### Calculated values of lattice parameter b and net spin moment per atom for crystals of space group P2 that contain oxygen

Using VASP 6.6.1 with PBE, the lattice parameter b and net spin moment per atom were calculated for 8 crystals of space group P2 that contain oxygen, and the table below presents them side by side.

```
crystal     b (Å)  net moment per atom (μB)
Li2MnFeO4  5.9369                      0.00
CdCuW2O8   6.0358                      0.08
HfTi2VO8   5.4512                      0.08
CrCo2WO8   5.4180                      0.17
TiVO4      5.7087                      0.17
Co2WTeO8   5.7229                      0.50
FeCoW2O8   5.7372                      0.58
Fe2WMoO8   5.7160                      0.67
```

Of all the crystals in the table, CdCuW2O8 has the largest lattice parameter b, at 6.0358 Å, whereas CrCo2WO8 has the smallest lattice parameter b, at 5.4180 Å. In this table, the lattice parameter b and the net spin moment per atom show no clear relation to each other. A close similarity in lattice parameter b does not guarantee one in net spin moment per atom. TiVO4 (5.7087 Å) and Co2WTeO8 (5.7229 Å) are a case in point, with a net spin moment per atom of 0.17 μB and 0.50 μB.